Table of density and mean nearest-neighbour distance for crystals of space group P-43m

For 8 crystals of space group P-43m, density and mean nearest-neighbour distance were calculated with revTPSS using VASP. The results are given below.

```
crystal      density (g/cm³)  mean nearest-neighbour distance (Å)
Nb4Co4SiGe3              8.0                               2.4243
Cu3AsS4                  4.7                               2.3685
Ge3As4                   5.3                               2.4827
In4SbAs3                 5.5                               2.6841
Cd3HgTe4                 6.2                               2.8396
Sc3BePS4                 2.9                               2.2955
Al3BAs4                  4.0                               2.2679
Cd4Te3Se                 5.6                               2.7497
```

The largest value of density is found for Nb4Co4SiGe3, the smallest for Sc3BePS4. The two values are 8.0 g/cm³ and 2.9 g/cm³. Crystals with a higher density mostly have a larger mean nearest-neighbour distance as well. Compare Nb4Co4SiGe3 (density 8.0 g/cm³, mean nearest-neighbour distance 2.4243 Å) with In4SbAs3 (density 5.5 g/cm³, mean nearest-neighbour distance 2.6841 Å). Here the crystal with the higher density has the smaller mean nearest-neighbour distance.